In the table, 7 point defects in crystals that contain gallium are listed together with their defect formation energy and outward shift of the neighbours, obtained from PBEsol calculations performed in VASP.

| crystal | crystal structure | defect | defect formation energy (eV) | mean outward shift of neighbours (Å) |
|---|---|---|---|---|
| GaIn2P3 | Imm2 | Ga-on-P antisite (next to 2 Ga and 2 In), cell of 30 atoms | 2.177 | 0.06 |
| GaAlN2 | C222 | Ga-on-Al antisite, −1.5% biaxial strain in the (110) plane, cell of 32 atoms | 1.798 | 0.05 |
| Ga2AsP | F-43m | P-on-Ga antisite (next to 4 P), cell of 32 atoms | 2.583 | 0.02 |
| GaIn4As2P3 | R3m | P-on-As antisite (next to 4 In), cell of 30 atoms | −0.078 | −0.06 |
| GaIn2SbP2 | P3m1 | P vacancy (site 4 of 4), cell of 35 atoms | 2.285 | −0.07 |
| AlGa3As3P | R3m | P vacancy, cell of 31 atoms | 3.005 | −0.11 |
| Al4Ga2As5P | Cm | Al vacancy (site 4 of 4), cell of 35 atoms | 3.854 | −0.19 |

The outward shifts of the neighbours range from −0.19 Å for the Al vacancy in Al4Ga2As5P to 0.06 Å for the Ga-on-P antisite in GaIn2P3. In general, the outward shift of the neighbours is smaller where the defect formation energy is higher.

Compare the Ga-on-P antisite in GaIn2P3 and the P-on-As antisite in GaIn4As2P3: the defect formation energy is higher for the Ga-on-P antisite in GaIn2P3 (2.177 eV against −0.078 eV), whereas the outward shift of the neighbours of the Ga-on-P antisite in GaIn2P3 is larger (0.06 Å against −0.06 Å). This does not follow the tendency. Separating the 4 crystals that contain arsenic from the others gives mean outward shifts of the neighbours of −0.09 Å and 0.01 Å, respectively. The defect energies are for neutral defects, with atoms exchanged with the pure elements.